Properties of crystals of three elements: Young's modulus and Debye temperature

The following entries cover 13 crystals of three elements. Their Young's modulus and Debye temperature are calculated values, obtained with MACE-MPA-0+D3(BJ) in MACE.

| crystal | Young's modulus (GPa) | elastic Debye temperature (K) |
|---|---|---|
| YGaO3 (P3m1) | 92 | 360.74 |
| Al4As3P (P-43m) | 99 | 393.20 |
| HgCdSe2 (Cm) | 29 | 137.20 |
| Mg2SnSe3 (Immm) | 77 | 288.86 |
| YNbO4 (P2_1) | 174 | 503.27 |
| AlIn3Bi4 (P3m1) | 26 | 118.52 |
| Ge2SnS6 (C2) | 38 | 235.23 |
| NbCuO3 (Cc) | 110 | 386.10 |
| Zr3HfO8 (Cm) | 125 | 398.18 |
| Ca2PtO4 (Pbam) | 144 | 418.54 |
| SnSiO4 (P2_1) | 61 | 346.86 |
| SrCa2Se3 (P-3m1) | 83 | 312.72 |
| Mg6SiSn2 (Immm) | 67 | 326.81 |

There is a general tendency for the Debye temperature to be higher in crystals with a higher Young's modulus. The tendency does not hold for Mg2SnSe3 and SnSiO4. With a Young's modulus of 77 GPa, Mg2SnSe3 exceeds SnSiO4 (61 GPa), while its Debye temperature of 288.86 K is lower than the 346.86 K of SnSiO4. In this table the highest Debye temperature belongs to YNbO4 (503.27 K) and the lowest to AlIn3Bi4 (118.52 K). The 6 crystals that contain oxygen have a mean Debye temperature of 402.28 K, against 258.93 K for the others.